### Computed minimum direct gap, electron affinity and ionisation energy for a set of films that contain gallium

Calculated values of the minimum direct gap, electron affinity and ionisation energy are presented for 8 films that contain gallium. The calculations were carried out with GPAW 26.7.0 at the PBEsol level. Prior to these calculations, all structures were relaxed using PBE.

```
crystal          crystal structure    film  minimum direct gap (eV)  electron affinity (eV)  ionisation energy (eV)
GaSb(110)              zinc blende   8.8 Å                    0.906                    3.89                     4.5
Ga2O3(100)                    C2/m  12.1 Å                    1.936                    5.16                     7.1
GaAs(10-10)               wurtzite  10.5 Å                    0.881                    4.08                     5.0
GaInN2(100)                 Pmn2_1   5.1 Å                    0.538                    4.83                     5.4
GaInO3(0001)                   R-3   9.5 Å                    1.727                    4.70                     6.4
Ga2PN(11-20)                  P3m1   7.1 Å                    1.039                    4.34                     5.4
Al5GaAs6(10-10)               P31m  12.1 Å                    1.628                    4.07                     5.4
GaInSbP(11-20)                 R3m   6.4 Å                    0.309                    4.62                     4.9
```

Of the crystals considered, Ga2O3(100) has the largest electron affinity, at 5.16 eV, whereas GaSb(110) has the smallest, at 3.89 eV. A larger electron affinity is, for the most part, accompanied by a higher ionisation energy. One exception is GaInSbP(11-20) relative to Al5GaAs6(10-10). The electron affinity is 4.62 eV for GaInSbP(11-20) and 4.07 eV for Al5GaAs6(10-10), but the ionisation energy of GaInSbP(11-20), 4.9 eV, is lower than the 5.4 eV of Al5GaAs6(10-10).